Here I collect 8 point defects in crystals that contain carbon together with their change in volume per atom and distance to the site's neighbours. All values come from my own PBE calculations in VASP.

| crystal | crystal structure | defect | change in volume (%) | mean distance to neighbours (Å) |
|---|---|---|---|---|
| SnC | zinc blende | 6.25% B | 0.86 | 2.231 |
| Ta2Nb3CN4 | P3m1 | Si-doped, cell of 40 atoms | 2.50 | 2.378 |
| NbVCN | P3m1 | 25% Pb | 5.56 | 2.368 |
| Ti2Si3C5 | R3m | 11.1% P | −0.52 | 1.844 |
| ZrHfC2 | R-3m | 7.14% F | 0.88 | 2.482 |
| Si3SnC4 | P3m1 | B-doped, cell of 32 atoms | 0.70 | 2.065 |
| Si6GeC5 | P31m | 16.7% Bi | 11.76 | 2.438 |
| Ti4WC5 | R-3m | 6.67% N | 0.13 | 2.251 |

Broadly, I see distance to the site's neighbours and change in volume per atom rising and falling together here, in the sense that a larger distance to the site's neighbours tends to come with a larger change in volume per atom. Compare ZrHfC2 with 7.14% F and NbVCN with 25% Pb. The distance to the site's neighbours is 2.482 Å for ZrHfC2 with 7.14% F and 2.368 Å for NbVCN with 25% Pb, the change in volume per atom 0.88 % and 5.56 %. Here the crystal with the larger distance to the site's neighbours has the smaller change in volume per atom, contrary to the trend. Of the crystals in the table, Si6GeC5 with 16.7% Bi has the largest change in volume per atom (11.76 %) and Ti2Si3C5 with 11.1% P the smallest (−0.52 %).